**Change in volume per atom and distance to the site's neighbours of point defects in crystals that contain arsenic**

For 11 point defects in crystals that contain arsenic, I ran SevenNet-0 calculations in SevenNet and collected the change in volume per atom and distance to the site's neighbours in the table below.

| crystal | crystal structure | defect | change in volume (%) | mean distance to neighbours (Å) |
|---|---|---|---|---|
| Na2Zn2SbAs | P4mm | 25% Li | -0.37 | 2.73 |
| Al3In5AsP7 | Cm | 10% Pb | 1.47 | 2.70 |
| Ti2NbAs2C | P3m1 | Zr-doped, cell of 24 atoms | 1.54 | 2.67 |
| Al4Ga2As5P | P3m1 | 25% Hg | 1.69 | 2.62 |
| Cd2Si2As3P | C2 | Au-doped, cell of 32 atoms | -0.97 | 2.56 |
| TaAs | I4_1md | P-doped, cell of 36 atoms | -0.53 | 2.55 |
| Al5SbAs3P | R3m | Se-doped, cell of 40 atoms | -0.19 | 2.52 |
| AlGa4As5 | R3m | Ge-doped, cell of 30 atoms | 0.23 | 2.52 |
| Al4SbAs3 | Amm2 | 16.7% Ge | -0.85 | 2.46 |
| Ga7AsP6 | Imm2 | Al-doped, cell of 28 atoms | -0.01 | 2.37 |
| Nb2AsC | P6_3/mmc | 12.5% N | -0.10 | 2.27 |

Na2Zn2SbAs with 25% Li has the largest distance to the site's neighbours in the table at 2.73 Å, and Nb2AsC with 12.5% N the smallest distance to the site's neighbours at 2.27 Å. Sorting by distance to the site's neighbours does not put the change in volume per atom in any recognizable order.